Volume per atom and density of elemental crystals

Here you will find 6 elemental crystals, each with its volume per atom and density. None of these values are measured. They come from LDA calculations run in ABACUS 3.10.1.

```
crystal  structure  volume per atom (Å³)  density (g/cm³)
Pt             fcc                 14.70            22.04
Ru             hcp                 13.12            12.79
Zr             bcc                 21.16             7.16
Ir             fcc                 13.82            23.10
Pb             fcc                 30.03            11.46
Sc             hcp                 22.54             3.31
```

The volume per atom and the density mostly move in opposite directions: a larger volume per atom usually comes with a lower density. Compare Pt with Ru. Although Pt has the larger volume per atom (14.70 Å³, against 13.12 Å³), its density of 22.04 g/cm³ is higher than the 12.79 g/cm³ of Ru. For Pt the volume per atom is larger than for Ru, but the atoms are heavier on average (195 u against 101 u). That is why Pt ends up the denser one. Of the crystals in the table, 3 have the fcc structure. Their density averages 18.87 g/cm³, while the other crystals average 7.75 g/cm³. Of the crystals listed, Ir has the highest density (23.10 g/cm³) and Sc the lowest (3.31 g/cm³). Expect volumes from LDA to be slightly below measured ones, and densities slightly above.